Here we have 9 films that contain aluminium, and for each one the work function and density of states near the Fermi level were calculated with r2SCAN, using VASP 6.6.1. The crystal structures were relaxed beforehand with LDA, and these calculations start from those structures.

| crystal | crystal structure | film | work function (eV) | DOS within 0.2 eV of the Fermi level (states/eV per atom) |
|---|---|---|---|---|
| NbAlRu2(110) | Heusler | 8.6 Å | 4.5 | 0.491 |
| NbAlN2(11-20) | P-3m1 | 7.2 Å | 3.5 | 0.292 |
| AlCo(110) | CsCl type | 9.9 Å | 4.9 | 0.509 |
| ZrAl2Ru3(110) | – | 12 Å, Zr at the surface | 4.5 | 0.741 |
| Al2GaAsN2(100) | I-4m2 | 5.1 Å | 3.8 | 0.144 |
| NaAlSi(100) | P4/nmm | 10.2 Å | 3.6 | 0.126 |
| TiTaAl4(010) | Amm2 | 5.8 Å | 4.3 | 0.533 |
| AlCoW(0001) | P3_112 | 8.5 Å | 4.6 | 0.612 |
| Al8Co3(100) | C2/m | 8.0 Å | 3.9 | 0.398 |

If you run down the column, ZrAl2Ru3(110) has the highest density of states near the Fermi level at 0.741 states/eV per atom, and NaAlSi(100) has the lowest at 0.126 states/eV per atom. Looking across the table, a larger work function tends to come with a higher density of states near the Fermi level. The tendency does not hold for every pair. AlCo(110) has the larger work function (4.9 eV against 4.5 eV for ZrAl2Ru3(110)), yet its density of states near the Fermi level of 0.509 states/eV per atom is lower than that of ZrAl2Ru3(110), at 0.741 states/eV per atom.